### Crystals of space group C222_1 and their calculated mean nearest-neighbour distance, Young's modulus and bulk modulus

The following values are calculated, not measured: mean nearest-neighbour distance, Young's modulus and bulk modulus for 9 crystals of space group C222_1, obtained with r2SCAN in the unnamed code.

```
crystal    mean nearest-neighbour distance (Å)  Young's modulus (GPa)  bulk modulus (GPa)
AlIn2Sb3                                  2.73                  65.13               47.49
AlGa2Sb3                                  2.66                  84.12               54.21
AlGaInAs3                                 2.49                  98.13               68.07
AlB2Sb3                                   2.36                 141.79               80.84
Ga2CuPSeS                                 2.33                 105.18               80.50
NaLiAl2O4                                 1.84                 118.11               89.90
SiGeO4                                    1.64                  62.71               19.29
SiO2                                      1.61                  57.15               20.43
SiCO4                                     1.42                 153.15               61.77
```

Of the crystals listed, AlIn2Sb3 has the largest mean nearest-neighbour distance, at 2.73 Å, while SiCO4 has the smallest, at 1.42 Å. In this set of crystals, the Young's modulus and the mean nearest-neighbour distance do not appear to be related in any clear way.